This table gives calculated values of minimum direct gaps for 12 crystals of four elements. The calculations were done with LDA in SIESTA 5.4.2. These calculations start from crystal structures that had been relaxed with another method, namely r2SCAN. The mean atomic mass is included for comparison. It follows from the formula rather than from the calculations.

| crystal | minimum direct gap (eV) | mean atomic mass (u) |
|---|---|---|
| BaAl2B2O7 (R32) | 4.65 | 27.08 |
| Sc2AlInO6 (R3) | 3.92 | 32.77 |
| Ba2TaGaO6 (Fm-3m) | 3.81 | 62.13 |
| TaNbAl2O8 (P2) | 3.47 | 37.98 |
| ScAl3Ga4N8 (Pm) | 2.86 | 32.30 |
| Al2InBN4 (Cm) | 2.28 | 29.45 |
| Al3GaInP5 (R3m) | 1.27 | 42.04 |
| Li3In2CoO6 (C2/m) | 1.04 | 33.78 |
| Al2GaSbAs2 (I-4m2) | 0.81 | 65.88 |
| Al4CdAs4Te (R3m) | 0.65 | 64.76 |
| HfAg2PbO4 (P-6m2) | 0.47 | 83.18 |
| Zn5TeSeS3 (R3m) | 0.25 | 62.97 |

The minimum direct gap ranges from 0.25 eV for Zn5TeSeS3 up to 4.65 eV for BaAl2B2O7. In most cases, a crystal whose minimum direct gap is larger has a lower mean atomic mass. Not every pair follows this. The mean atomic mass of Ba2TaGaO6 (62.13 u) is higher than that of Al2InBN4 (29.45 u), even though Ba2TaGaO6 has a larger minimum direct gap, 3.81 eV against 2.28 eV.